The table below lists 8 films with (110) faces with their ionisation energy and band gap, all calculated with PBE+D3 in SIESTA.

| crystal | crystal structure | film | ionisation energy (eV) | band gap (eV) |
|---|---|---|---|---|
| H4BrN(110) | P-43m | 14.0 Å | 5.488 | 4.00 |
| AlN(110) | zinc blende | 7.7 Å | 5.529 | 2.37 |
| Zn5Se3S2(110) | – | 10 Å, S at the surface | 5.723 | 1.95 |
| CdS(110) | zinc blende | 10.3 Å | 5.835 | 1.75 |
| ZnSe(110) | zinc blende | 15.9 Å | 5.846 | 1.75 |
| InSb(110) | zinc blende | 9.4 Å | 4.432 | 0.80 |
| CdO(110) | zinc blende | 9.0 Å | 5.614 | 0.64 |
| Zn5Se3O2(110) | – | 10 Å, O at the surface | 5.007 | 0.55 |

The band gap and the ionisation energy appear unrelated in this table, at least in any clear way. Of all the crystals listed, ZnSe(110) has the highest ionisation energy at 5.846 eV, while InSb(110) has the lowest at 4.432 eV.